Calculated band gaps for crystals with the cubic perovskite structure

For 14 crystals with the cubic perovskite structure, we calculated the band gaps with LAK, using VASP. The results are given below. Prior to these calculations, the structures were relaxed with r2SCAN. The mean atomic mass is not a calculated result but follows directly from the chemical formula.

| crystal | mean atomic mass (u) | band gap (eV) |
|---|---|---|
| KHgI3 | 124.08 | 0.000 |
| KSnI3 | 107.70 | 0.399 |
| KGeI3 | 98.49 | 0.380 |
| CsSnBr3 | 98.27 | 0.817 |
| TiBiO3 | 60.97 | 0.000 |
| LaAgO3 | 58.96 | 0.000 |
| AlBiO3 | 56.79 | 2.337 |
| SrSnO3 | 50.87 | 2.684 |
| CsNiF3 | 49.72 | 3.413 |
| LaTiO3 | 46.95 | 0.000 |
| LaAlO3 | 42.78 | 4.171 |
| RbNiF3 | 40.23 | 3.548 |
| KNiF3 | 30.96 | 3.610 |
| NaNiF3 | 27.74 | 3.676 |

A higher mean atomic mass is, in most cases, accompanied by a smaller band gap. CsSnBr3 departs from this trend. Its mean atomic mass is higher than that of LaTiO3 (98.27 u against 46.95 u), yet its band gap is larger (0.817 eV against 0.000 eV). KSnI3 and LaAgO3 likewise do not follow the tendency. The mean atomic mass is higher for KSnI3 (107.70 u) than for LaAgO3 (58.96 u), whereas the band gap is larger for KSnI3 (0.399 eV) than for LaAgO3 (0.000 eV). Separating the 4 crystals that contain nickel from the rest gives a mean band gap of 3.562 eV for this group and 1.079 eV for the remainder. Going down the group (NaNiF3 3.676 eV, KNiF3 3.610 eV, RbNiF3 3.548 eV, CsNiF3 3.413 eV), the band gap decreases at every step.